We calculated the band gaps for 8 crystals that contain oxygen and collected the results in the table below. The method was LDA, and the program was Quantum ESPRESSO. Before these calculations, the crystal structures had been relaxed with r2SCAN. Note for beginners: the mean atomic mass was obtained from the chemical formula alone, not from the calculations. It is common for LDA to give band gaps smaller than those found by measurement.

```
crystal,structure,band gap (eV),mean atomic mass (u)
HfO2,fluorite,3.72,70
SnSiO4,P2_12_12,2.54,35
ZrTiO4,Pmmm,1.85,34
Ag6AsPO8,P23,0.00,55
Hf2SiGeO8,Cmmm,1.58,49
CaO,rock salt,3.49,28
BaCaHf2O6,P4/mmm,3.55,63
WSiSn2O8,R3m,1.78,48
```

Looking down the band gap column, we found the largest value for HfO2 (3.72 eV) and the smallest for Ag6AsPO8 (0.00 eV). In this set of crystals, the band gap told us little about the mean atomic mass. We saw no clear pattern between them.